### Outward shift of the neighbours, maximum shift of a host atom and defect formation energy of arsenic vacancies

The table below lists the outward shift of the neighbours, maximum shift of a host atom and defect formation energy of 6 arsenic vacancies. All values were calculated with r2SCAN in VASP.

| crystal | crystal structure | defect | mean outward shift of neighbours (Å) | max. shift of a host atom (Å) | defect formation energy (eV) |
|---|---|---|---|---|---|
| In6As5P | Cm | As vacancy (site 2 of 5), cell of 23 atoms | -0.149 | 0.59 | 2.780 |
| AlGaIn2As4 | R3m | As vacancy (next to 3 Al and 1 Ga), cell of 31 atoms | -0.090 | 0.68 | 4.097 |
| GaInAs2 | P3m1 | As vacancy (next to 1 Ga and 3 In), cell of 35 atoms | -0.214 | 0.49 | 2.108 |
| GeAsSe | – | As vacancy, sheet, cell of 23 atoms | -0.011 | 0.86 | 1.952 |
| Al2GaAs3 | P3m1 | As vacancy (next to 3 Al and 1 Ga), cell of 23 atoms | -0.159 | 0.57 | 4.243 |
| Al2AsP | P3m1 | As vacancy (site 2 of 3), cell of 47 atoms | -0.199 | 0.41 | 4.390 |

I found that a larger outward shift of the neighbours usually went together with a larger maximum shift of a host atom. The As vacancy in Al2AsP and the As vacancy in GaInAs2 went against this. With -0.199 Å, the As vacancy in Al2AsP had a larger outward shift of the neighbours than the As vacancy in GaInAs2, which had -0.214 Å. Even so, the maximum shift of a host atom of the As vacancy in Al2AsP, 0.41 Å, was smaller than that of the As vacancy in GaInAs2, 0.49 Å. The largest maximum shift of a host atom in the table was found for the As vacancy in GeAsSe, at 0.86 Å, while the smallest maximum shift of a host atom was that of the As vacancy in Al2AsP, at 0.41 Å. All defects were treated as neutral. Their energies referred to atoms exchanged with the pure elements.